**Values of density of states near the Fermi level and defect formation energy in a set of point defects in crystals that contain aluminium**

All entries in the table come from PBEsol calculations in GPAW and give the density of states near the Fermi level and defect formation energy of 11 point defects in crystals that contain aluminium.

```
crystal    crystal structure                                                        defect  DOS within 0.4 eV of the Fermi level (states/eV per atom)  defect formation energy (eV)
TiAl2                   Cmmm                    Al vacancy (site 1 of 3), cell of 35 atoms                                                      0.555                          1.38
TiAlCoRh                P4mm                                  Al vacancy, cell of 31 atoms                                                      0.545                          2.31
Ti4AlGaC2              P-6m2                                  Ga vacancy, cell of 31 atoms                                                      0.479                          2.88
AlCuTe2                 R-3m                           Cu-on-Al antisite, cell of 28 atoms                                                      0.450                          0.85
YAl2             cubic Laves                              B interstitial, cell of 25 atoms                                                      0.423                          1.83
Al6Pt6W                   Cm                    Al vacancy (site 1 of 4), cell of 25 atoms                                                      0.417                          1.81
MnAlCu2              Heusler                           Cu-on-Mn antisite, cell of 32 atoms                                                      0.402                         −0.06
Al6Ga                   C2/m  Ga-on-Al antisite (next to 10 Al and 2 Ga), cell of 35 atoms                                                      0.389                          0.04
Al5Cu                  P-3m1                              O interstitial, cell of 25 atoms                                                      0.342                         −3.61
AlCu                    R-3m                           Al-on-Cu antisite, cell of 32 atoms                                                      0.313                          0.11
AlBSbAs                 Pmm2                           Sb-on-As antisite, cell of 32 atoms                                                      0.103                          0.51
```

The Sb-on-As antisite in AlBSbAs sits at the bottom of the density of states near the Fermi level range with 0.103 states/eV per atom, and the Al vacancy in TiAl2 at the top with 0.555 states/eV per atom. A higher density of states near the Fermi level mostly goes with a higher defect formation energy, though not in every case.

Compared with the Sb-on-As antisite in AlBSbAs, the Cu-on-Mn antisite in MnAlCu2 has a higher density of states near the Fermi level (0.402 states/eV per atom versus 0.103 states/eV per atom) and yet a lower defect formation energy (−0.06 eV versus 0.51 eV). For the 3 crystals that contain titanium, the mean density of states near the Fermi level comes to 0.526 states/eV per atom. The other crystals average 0.355 states/eV per atom.

All defects are treated as neutral. Their energies are given for exchange of atoms with the pure elements.